**Table of mean nearest-neighbour distance and minimum optical phonon frequency for crystals that contain phosphorus**

This table gives the mean nearest-neighbour distance and minimum optical phonon frequency of 14 crystals that contain phosphorus, as obtained from MACE-MPA-0+D3(BJ) calculations carried out in MACE 0.3.16.

| crystal | mean nearest-neighbour distance (Å) | min. optical phonon at Γ (cm⁻¹) |
|---|---|---|
| AlB3P2N2 (Pmm2) | 1.599 | -171 |
| GaInP2 (R3m) | 2.415 | 66 |
| TaNbP2 (Imm2) | 2.488 | 132 |
| CsCdP3O6 (R3) | 1.766 | 64 |
| Al4GaSb4P (R3m) | 2.559 | 36 |
| GaIn7As2P6 (Pm) | 2.522 | 40 |
| AlGa2P3 (P3m1) | 2.356 | 48 |
| Al4SbP3 (P-43m) | 2.405 | 97 |
| Ga2SbP (P-4m2) | 2.450 | 72 |
| P2Te2Se (R-3m) | 2.690 | 60 |
| Mg2PBr (P-6m2) | 2.602 | 76 |
| Ga5SbAs2P2 (R3m) | 2.413 | 39 |
| TaPO4 (Cmmm) | 1.829 | -178 |
| NaPO3 (R-3c) | 1.833 | 87 |

In this table, the minimum optical phonon frequency and the mean nearest-neighbour distance show no clear relation to each other.

Readers new to phonon tables should keep in mind that a negative entry does not describe a real vibration. It stands for an imaginary frequency, and its presence shows that the structure is not stable in the form given.